### Calculated minimum direct gap and electron affinity of films with (111) faces

Calculated values of minimum direct gap and electron affinity are given below for 11 films with (111) faces. All were obtained with PBE0@PBE in GPAW. Prior to these calculations, the structures had been relaxed with PBEsol.

```
crystal         crystal structure                              film  minimum direct gap (eV)  electron affinity (eV)
Si(111)                   diamond                  12.5 Å, H-capped                     3.11                   3.198
SrF2(111)                fluorite                            10.0 Å                     9.23                   0.717
Mg4Be2Ge3(111)                  –           11 Å, Be at the surface                     1.70                   4.045
Li2Se(111)           antifluorite                             3.4 Å                     4.61                   1.112
Si3H(111)                       –   9 Å, H-capped, H at the surface                     3.16                   3.150
C(111)                    diamond                   6.2 Å, H-capped                     4.32                   0.450
Ca2OsH6(111)                Fm-3m                            16.5 Å                     4.65                   0.575
Si3Cl(111)                      –  9 Å, H-capped, Cl at the surface                     2.90                   4.202
Si3F(111)                       –   9 Å, H-capped, F at the surface                     2.71                   5.088
Mg2Ge(111)                      –           11 Å, Mg at the surface                     1.92                   2.345
Si3Br(111)                      –  9 Å, H-capped, Br at the surface                     2.90                   3.865
```

A larger minimum direct gap mostly goes with a smaller electron affinity. One departure from this is found for Si3Cl(111) compared with Mg2Ge(111). The minimum direct gap is larger for Si3Cl(111) (2.90 eV against 1.92 eV), but the electron affinity is larger (4.202 eV against 2.345 eV). Likewise, the tendency is not followed by SrF2(111) and C(111). A larger minimum direct gap is found for SrF2(111) than for C(111) (9.23 eV and 4.32 eV, respectively), while the electron affinity of SrF2(111), at 0.717 eV, is larger than that of C(111), at 0.450 eV.